Point defects in crystals that contain oxygen: computed distance to the site's neighbours and change in volume per atom

For 9 point defects in crystals that contain oxygen, distance to the site's neighbours and change in volume per atom were calculated with PBEsol in the unnamed code. The table sums up what came out.

| crystal | crystal structure | defect | mean distance to neighbours (Å) | change in volume (%) |
|---|---|---|---|---|
| ZnO | zinc blende | 6.25% Pb | 2.30 | 3.6 |
| Ta2O5 | Pmmn | 25% Sn | 2.06 | 2.4 |
| MgZnO2 | R-3m | 12.5% Au, −1.5% biaxial strain in the (0001) plane | 2.28 | 2.0 |
| BiSeO | I4/mmm | As-doped, cell of 30 atoms | 2.34 | 0.1 |
| Bi2SeO2 | I4/mmm | 10% Ga | 1.90 | -0.9 |
| AgAuO | Cmme | Ni-doped, cell of 24 atoms | 1.77 | -1.8 |
| InCuO2 | P6_3/mmc | 25% Sn, −3.6% biaxial strain in the (0001) plane | 2.21 | 1.2 |
| Sr2TaAlO6 | Fm-3m | Se-doped, cell of 40 atoms | 2.34 | 5.7 |
| WO3 | P6/mmm | 16.7% Cu | 1.91 | -1.1 |

In most cases a larger change in volume per atom goes along with a larger distance to the site's neighbours. Compare Ta2O5 with 25% Sn with As-doped BiSeO: Ta2O5 with 25% Sn has the larger change in volume per atom, 2.4 % against 0.1 %, and still its distance to the site's neighbours is smaller, 2.06 Å against 2.34 Å.